### Minimum direct gaps of crystals that contain germanium

What follows is a table of minimum direct gaps for 12 crystals that contain germanium, computed with HSE06@PBE in GPAW. For the structures themselves, a prior relaxation with PBE was used. The column for mean atomic mass doesn't depend on the calculations at all, only on the formula.

```
crystal	mean atomic mass (u)	minimum direct gap (eV)
GeCO4 (F-43m)	24.77	5.2
Mg2SiGeN4 (Pc)	25.67	4.8
ZrGeO4 (I-4m2)	37.98	4.7
MgGeO3 (R32)	28.99	4.5
Si2GeN4 (Imma)	26.40	3.0
Ge3SnO8 (Pmmm)	38.72	2.5
GeSn3O8 (Pmmm)	46.40	2.3
GeSnC2 (P3m1)	53.84	2.2
Si13Ge3 (Cm)	36.44	1.5
CdGeP2 (I-42d)	61.75	1.3
Si3Ge (Pm)	39.22	1.2
SiGe (Pmm2)	50.36	1.2
```

For the 5 entries that contain oxygen, the mean minimum direct gap comes to 3.8 eV. The remaining crystals average 2.2 eV. By and large, the mean atomic mass is lower for crystals whose minimum direct gap is larger. Against the tendency, GeSnC2 and Si3Ge stand the other way round in mean atomic mass: GeSnC2 has the larger minimum direct gap (2.2 eV vs. 1.2 eV), but a mean atomic mass of 53.84 u, which is higher than 39.22 u. Another case that goes against the trend is ZrGeO4 versus Si2GeN4. ZrGeO4 has the larger minimum direct gap (4.7 eV against 3.0 eV), yet its mean atomic mass of 37.98 u is higher than the 26.40 u of Si2GeN4.